### Band gaps of crystals with the antifluorite structure

For 10 crystals with the antifluorite structure I computed band gaps at the LDA level in GPAW 26.7.0. The table gives the values. The geometries had been relaxed with PBEsol before I ran these calculations. The mean atomic mass is not a result of the calculations. It follows directly from the formula.

| crystal | mean atomic mass (u) | band gap (eV) |
|---|---|---|
| V2Ni | 54 | 0.000 |
| Si2Sn | 58 | 0.000 |
| Mg2C | 20 | 0.909 |
| Cd2C | 79 | 0.000 |
| Be2C | 10 | 2.033 |
| Na2S | 26 | 2.350 |
| Ta2Ni | 140 | 0.000 |
| Li2Se | 31 | 3.338 |
| Li2O | 10 | 4.845 |
| Fe2Ni | 57 | 0.000 |

For the 3 crystals that contain nickel, the band gap averages 0.000 eV. For all other crystals in the table it averages 1.925 eV. Sorting by band gap shows a tendency: the crystals with a larger band gap mostly have a lower mean atomic mass. Li2Se and Mg2C are an exception. Li2Se has the larger band gap (3.338 eV against 0.909 eV). Yet its mean atomic mass is higher, at 31 u against 20 u.